The table below lists the calculated distance to the site's neighbours and change in volume per atom of 9 point defects in crystals that contain indium, obtained with PET-OMat-S in UPET 0.3.1.

| crystal | crystal structure | defect | mean distance to neighbours (Å) | change in volume (%) |
|---|---|---|---|---|
| In2Ge2O7 | C2/m | H-doped, cell of 33 atoms | 1.596 | 0.690 |
| In2SiGeO7 | Cm | Sn-doped, cell of 44 atoms | 1.963 | 1.528 |
| InN | wurtzite | Zn-doped, cell of 36 atoms | 2.094 | −1.276 |
| InGaZnO4 | R3m | Li-doped, cell of 49 atoms | 2.096 | −0.056 |
| InOF | Fddd | Zn-doped, cell of 24 atoms | 2.126 | −2.024 |
| GaIn7N8 | P3m1 | 4.76% Pb | 2.240 | 0.827 |
| Y4AlInN6 | P3m1 | 5.56% C | 2.374 | 0.762 |
| InAgSe2 | I-42d | S-doped, cell of 40 atoms | 2.549 | −0.693 |
| In5AsP4 | R3m | Ge-doped, cell of 30 atoms | 2.625 | 1.082 |

Reading down the column, Sn-doped In2SiGeO7 has the largest change in volume per atom, 1.528 %, and Zn-doped InOF the smallest, −2.024 %. No clear connection between change in volume per atom and distance to the site's neighbours can be read from these values.